Films that contain tungsten: surface energy and mean nearest-neighbour distance

The 7 films that contain tungsten in this table are compared by surface energy and mean nearest-neighbour distance. The calculations used PBEsol and were run in Quantum ESPRESSO.

| crystal | crystal structure | film | surface energy (J/m²) | mean nearest-neighbour distance (Å) |
|---|---|---|---|---|
| Nb2WMo2(110) | C2/m | 12.7 Å | 3.2 | 2.651 |
| TiW(100) | Cmmm | 4.7 Å | 2.9 | 2.606 |
| SrWO4(001) | I4_1/a | 11.8 Å | 0.5 | 1.916 |
| TaW2(001) | Fmmm | 20.2 Å | 3.5 | 2.719 |
| WO2(001) | P4_2/mnm | 6.7 Å | 1.9 | 1.929 |
| HfWO4(010) | Pmmm | 3.4 Å | 1.3 | 1.986 |
| WP(001) | Pnma | 12.5 Å | 2.5 | 2.444 |

No crystal in the table exceeds the mean nearest-neighbour distance of TaW2(001), which is 2.719 Å, and none falls below that of SrWO4(001), which is 1.916 Å. In most of the table, where the surface energy is higher, the mean nearest-neighbour distance is larger as well. The tendency does not hold for WO2(001) and HfWO4(010). The surface energy of WO2(001), 1.9 J/m², is higher than that of HfWO4(010), 1.3 J/m², but its mean nearest-neighbour distance, 1.929 Å, is smaller than the 1.986 Å of HfWO4(010).